**Calculated Debye temperature and Poisson's ratio for crystals of two elements**

Below are the Debye temperature and Poisson's ratio of 12 crystals of two elements, all calculated with PBE using CP2K 2026.2.

| crystal | structure | elastic Debye temperature (K) | Poisson's ratio |
|---|---|---|---|
| Au3Pd | Cu3Au type | 163.3 | 0.42 |
| ScPt | CsCl type | 251.3 | 0.36 |
| InP | NiAs type | 242.2 | 0.35 |
| NiO | rock salt | 509.1 | 0.33 |
| TaGe | rock salt | 292.3 | 0.32 |
| CaPd2 | cubic Laves | 282.4 | 0.32 |
| YHg | CsCl type | 193.3 | 0.31 |
| SrSi2 | P4_332 | 352.4 | 0.28 |
| PtAs2 | C2/c | 275.0 | 0.27 |
| AlCo | CsCl type | 619.4 | 0.24 |
| Al2Fe | I4/mmm | 682.2 | 0.20 |
| Ge3C | Pmn2_1 | 449.8 | 0.19 |

At the top of the Debye temperature range is Al2Fe with 682.2 K, and at the bottom is Au3Pd with 163.3 K. Crystals with a higher Debye temperature mostly have a lower Poisson's ratio. Against this trend, NiO has a Poisson's ratio of 0.33, which is higher than the 0.27 of PtAs2, although its Debye temperature of 509.1 K is higher than the 275.0 K of PtAs2.